Listed are 15 crystals that contain nickel with their densities of states near the Fermi level, as calculated in GPAW with r2SCAN. Mean atomic masses were taken from the formulas and were not a result of the calculations.

| crystal | DOS within 0.2 eV of the Fermi level (states/eV per atom) | mean atomic mass (u) |
|---|---|---|
| NiAs (zinc blende) | 0.77 | 66.81 |
| TiAlNi4 (F-43m) | 0.77 | 51.60 |
| NiS (NiAs type) | 0.65 | 45.38 |
| NiCuO2 (I4_122) | 0.64 | 38.56 |
| InNi2Ag3 (P-6m2) | 0.58 | 92.64 |
| InNi3Bi (P-6m2) | 0.58 | 99.98 |
| Ni2MoSi3 (R3m) | 0.45 | 49.60 |
| InNi (CsCl type) | 0.44 | 86.76 |
| Al4CoNi2Pt (P4/mmm) | 0.44 | 59.92 |
| CoNiB2 (P2_1/m) | 0.43 | 34.81 |
| Cd3Ni (Cu3Au type) | 0.41 | 98.98 |
| NiSb2 (Pnnm) | 0.38 | 100.74 |
| TiNiSi4 (P4/mmm) | 0.35 | 36.48 |
| Al3NiPtRh (P4mm) | 0.34 | 72.94 |
| Al5Ni2Ru3 (P2/m) | 0.21 | 55.55 |

The density of states near the Fermi level and the mean atomic mass did not follow each other in any clear way here.